Computed Debye temperature, maximum zone-centre phonon frequency without LO shift and minimum optical phonon frequency across crystals of space group Amm2

For 10 crystals of space group Amm2, we calculated the Debye temperature, maximum zone-centre phonon frequency without LO shift and minimum optical phonon frequency with SevenNet-0 as implemented in SevenNet 0.13.0.

```
crystal     elastic Debye temperature (K)  max. phonon at Γ, no LO shift (cm⁻¹)  min. optical phonon at Γ (cm⁻¹)
Ti3NbSi8                              429                                369.33                               96
TiTa2N3                               539                                571.86                               92
BaSrRu2O6                             407                                460.68                               79
TiTaNbCo9                             358                                242.23                               72
Ba2TiPbO6                             382                                643.82                               69
La2SiGe                               212                                204.66                               62
Ti3Al8W                               236                                284.53                               60
Ga3InSbAs3                            219                                210.52                               49
Ga3InSb4                              173                                177.23                               42
Cu2AgSn                               186                                191.69                               34
```

In most cases, the crystals with the higher Debye temperature also have the higher minimum optical phonon frequency. TiTa2N3 and Ti3NbSi8 run against this tendency. TiTa2N3 has the higher Debye temperature of the two (539 K against 429 K), yet its minimum optical phonon frequency is lower (92 cm⁻¹ against 96 cm⁻¹). For the 5 crystals that contain titanium, the mean Debye temperature is 389 K. The remaining crystals average 239 K. These calculations do not establish that every crystal considered here can be made. Some are known only on paper.